**Calculated elastic constant C11, elastic constant C44 and bulk modulus of crystals that contain scandium**

The table below lists the elastic constant C11, elastic constant C44 and bulk modulus of 9 crystals that contain scandium, calculated with optB88-vdW in CP2K 2026.2.

```
crystal    structure  C11 (GPa)  C44 (GPa)  bulk modulus (GPa)
Sc2AgAu      Heusler      128.5       46.4               98.86
ScInN2          P3m1      211.7       45.5              131.73
Sc2Te2Se        R-3m       86.5       11.8               32.32
ScPt       CsCl type      183.2       55.4              143.29
ScPd3     Cu3Au type      207.3       84.9              153.85
ScPt3     Cu3Au type      293.3      114.8              201.66
YScAlN3         P3m1      347.0      113.2              190.43
ScAgO2          R-3m      207.7        8.2              129.31
ScAg       CsCl type      108.9       43.5               83.27
```

In most cases, the crystal with the higher bulk modulus also has the higher elastic constant C44. Against the tendency, the elastic constant C44 of ScAgO2 is lower than that of ScAg (8.2 GPa against 43.5 GPa), even though ScAgO2 has the higher bulk modulus (129.31 GPa against 83.27 GPa). At the top of the range in bulk modulus sits ScPt3 with 201.66 GPa, and at the bottom Sc2Te2Se with 32.32 GPa.